### Volume per atom and density of crystals that contain magnesium

I used UPET 0.3.1 with PET-OMAD-S to calculate the volume per atom and density of 9 crystals that contain magnesium, and the table lists the results. I obtained the mean atomic mass from the formula, not from the calculations.

| crystal | volume per atom (Å³) | density (g/cm³) | mean atomic mass (u) |
|---|---|---|---|
| MgSe2 (Pa-3) | 22.06 | 4.6 | 61 |
| MgAgAuSn (F-43m) | 18.94 | 9.8 | 112 |
| MgAg2 (C2/m) | 17.37 | 7.6 | 80 |
| Mg4Se3O (Pm-3m) | 17.95 | 4.0 | 44 |
| Mg7Al (P-6m2) | 21.46 | 1.9 | 25 |
| Mg4SiSn (P4/mmm) | 23.22 | 2.9 | 41 |
| MgCu4Sn (F-43m) | 14.06 | 7.8 | 66 |
| CaMg2Te3 (P-3m1) | 27.40 | 4.8 | 79 |
| MgBC (P-6m2) | 8.55 | 3.1 | 16 |

CaMg2Te3 has the largest volume per atom in the table, at 27.40 Å³, while MgBC has the smallest, at 8.55 Å³. The density does not follow the volume per atom in any evident way here. Density can be written as mean atomic mass over volume per atom. Expressed in u and Å³, this ratio becomes a density in g/cm³ after multiplication by 1.6605.